**Calculated minimum optical phonon frequency, density, formation energy and volume per atom of crystals of space group P4/mmm**

The following table holds calculated values. It gives the minimum optical phonon frequency, density, formation energy and volume per atom for 15 crystals of space group P4/mmm. The calculations used PBEsol in GPAW.

| crystal | min. optical phonon at Γ (cm⁻¹) | density (g/cm³) | formation energy (eV/atom) | volume per atom (Å³) |
|---|---|---|---|---|
| AgRu | 131.64 | 11.6 | 0.6558 | 14.9 |
| Co2AgIr | 107.15 | 13.3 | 0.3910 | 13.0 |
| ZnNi | 225.00 | 9.0 | -0.2745 | 11.5 |
| Sn2TeSe | -50.17 | 6.4 | -0.3278 | 28.7 |
| CoPtSi4 | 133.21 | 7.2 | -0.5404 | 14.2 |
| CoNiSi4 | 182.86 | 5.0 | -0.5476 | 12.7 |
| Al2PtMo | 110.03 | 9.9 | -0.5594 | 14.5 |
| Al2CoNi | 186.98 | 6.1 | -0.6273 | 11.6 |
| Al2CuRh | 131.48 | 7.0 | -0.6447 | 13.2 |
| Rb5PI2 | -30.85 | 2.4 | -0.7558 | 60.7 |
| Al2CoPt | 126.62 | 9.9 | -0.7601 | 12.9 |
| CaCuSe2 | -52.78 | 4.9 | -0.8916 | 22.3 |
| CsGeI2F | -296.02 | 4.9 | -1.4175 | 32.3 |
| Na2BrCl | 64.43 | 2.8 | -1.7609 | 24.0 |
| LaMgNO | -233.06 | 5.3 | -1.7739 | 15.1 |

- In most cases, the crystal with the larger volume per atom has the lower minimum optical phonon frequency.
- Compare AgRu with Co2AgIr. The volume per atom is larger for AgRu (14.9 Å³ against 13.0 Å³). The minimum optical phonon frequency is higher for AgRu (131.64 cm⁻¹ against 107.15 cm⁻¹). This runs against the tendency.
- AgRu has a volume per atom of 14.9 Å³, close to the 15.1 Å³ of LaMgNO. Its minimum optical phonon frequency of 131.64 cm⁻¹ is clearly apart from the -233.06 cm⁻¹ of LaMgNO.

The table lists imaginary phonon frequencies as negative numbers. Any negative entry therefore signals an imaginary mode. Such a mode tells us that the structure is not stable in this form.